We look at 12 point defects in crystals that contain oxygen in this table. The columns hold the maximum atomic spin moment and gap between filled and empty levels. Every value was calculated with GPAW using LDA. The crystal structures were relaxed beforehand, with HSE06.

| crystal | crystal structure | defect | max. spin moment of an atom (μB) | gap between filled and empty levels (eV) |
|---|---|---|---|---|
| SnO2 | P4_2/mnm | Ir-doped, cell of 24 atoms | 0.6 | 0.00 |
| GeO2 | P3_121 | 11.1% Ni | 2.0 | 0.07 |
| LiH3C3N3ClO3 | R3m | H vacancy, cell of 27 atoms | 0.2 | 0.57 |
| Li3PO4 | Pmn2_1 | Br-doped, cell of 32 atoms | 0.2 | 0.38 |
| YTaO4 | C2/c | Mo-doped, cell of 24 atoms | 0.7 | 0.07 |
| SiO2 | P3_221 | Na-doped, cell of 27 atoms | 0.3 | 0.80 |
| BiFeO3 | R3c | In-doped, cell of 40 atoms | 3.6 | 0.67 |
| Si3Bi2O9 | P6_3/m | Ti-doped, cell of 28 atoms | 0.7 | 0.28 |
| Si2N2O | Cmc2_1 | W-doped, cell of 60 atoms | 1.2 | 0.52 |
| KPH2O4 | Fdd2 | Ge-doped, cell of 32 atoms | 0.3 | 0.16 |
| LaTaO4 | Cmc2_1 | Sn-doped, cell of 24 atoms | 0.4 | 0.23 |
| HfSiO4 | I4_1/amd | Ir-doped, cell of 48 atoms | 0.6 | 0.13 |

In this table, knowing the gap between filled and empty levels of a crystal tells you little about its maximum atomic spin moment. The two are not clearly linked.